Here we turn to 17 crystals with the rutile structure. Their lattice parameter c and mean nearest-neighbour distance, as calculated with LDA in VASP, are listed in the table that follows.

```
crystal  c (Å)  mean nearest-neighbour distance (Å)
HgH2     3.223                                1.684
GeO2     2.872                                1.874
MgH2     2.976                                1.906
OsO2     3.182                                1.943
MgF2     3.011                                1.949
NbO2     2.874                                2.000
SnO2     3.199                                2.047
PbO2     3.397                                2.149
CaH2     3.622                                2.190
SiS2     3.327                                2.229
NiCl2    3.411                                2.264
RuS2     3.619                                2.288
ThO2     3.720                                2.299
IrS2     3.681                                2.305
SiSe2    3.586                                2.408
RuSe2    3.805                                2.410
IrSe2    3.891                                2.433
```

In the table, IrSe2 has the largest lattice parameter c and GeO2 the smallest, with values of 3.891 Å and 2.872 Å respectively. We can see a general tendency here: where the lattice parameter c is larger, the mean nearest-neighbour distance is mostly larger as well. The tendency does not hold for HgH2 and NbO2. With a larger lattice parameter c (3.223 Å against 2.874 Å), HgH2 still has a smaller mean nearest-neighbour distance (1.684 Å against 2.000 Å). The 3 crystals that contain selenium have a mean lattice parameter c of 3.761 Å, while the remaining ones average 3.294 Å. Along GeO2 2.872 Å, SnO2 3.199 Å, PbO2 3.397 Å, where only one element changes and it descends its group, the lattice parameter c increases at every step.